Crystals of three elements: volume per atom, formation energy, effective hole mass and effective electron mass

For 7 crystals of three elements, the volume per atom, formation energy, effective hole mass and effective electron mass were calculated with PBEsol, using GPAW 26.7.0, and the results are collected in the following table.

```
crystal            volume per atom (Å³)  formation energy (eV/atom)  hole mass (mₑ)  electron mass (mₑ)
Li3VS4 (P-43m)                     26.0                       -1.08           1.836                2.17
HfSi3O8 (Immm)                      9.2                       -2.76           1.556                0.81
Cs3CuS (P6_3/mmc)                  50.2                       -0.28           3.010                0.56
Na5Br2Cl3 (Immm)                   23.5                       -1.78           1.260                0.35
Rb5PI2 (P4/mmm)                    60.7                       -0.76           1.934                0.28
Mg4Ta2Se9 (P-3c1)                  22.8                       -0.88           0.375                0.25
MgCd2S3 (P3m1)                     23.9                       -0.90           0.390                0.16
```

The table shows a broad tendency for the effective hole mass to follow the volume per atom: where the volume per atom is larger, the effective hole mass is usually larger too. MgCd2S3 departs from this tendency. Its volume per atom is larger than that of HfSi3O8 (23.9 Å³ against 9.2 Å³), yet its effective hole mass is smaller (0.390 mₑ against 1.556 mₑ). The volume per atom is largest for Rb5PI2, at 60.7 Å³, and smallest for HfSi3O8, at 9.2 Å³.